The table below lists the elastic constant C12, elastic constant C11 and band gap of 8 crystals that contain indium. All values were calculated with r2SCAN in the unnamed plane-wave code.

```
crystal             C12 (GPa)  C11 (GPa)  band gap (eV)
InAlN2 (R-3m)             142      430.6          2.487
Zr3InN4 (Pm-3m)           116      441.6          0.000
InAuPd2 (P-3m1)           110      127.2          0.000
YInCu2 (Heusler)           71      140.3          0.000
InP (zinc blende)          53       97.9          1.029
Al2InAs2P (P3m1)           46      135.1          1.823
InBSbP (R3m)               39      144.1          0.710
Cs2InSbBr6 (Fm-3m)          5       41.6          0.260
```

In this table, there is no clear relation between the band gap and the elastic constant C12.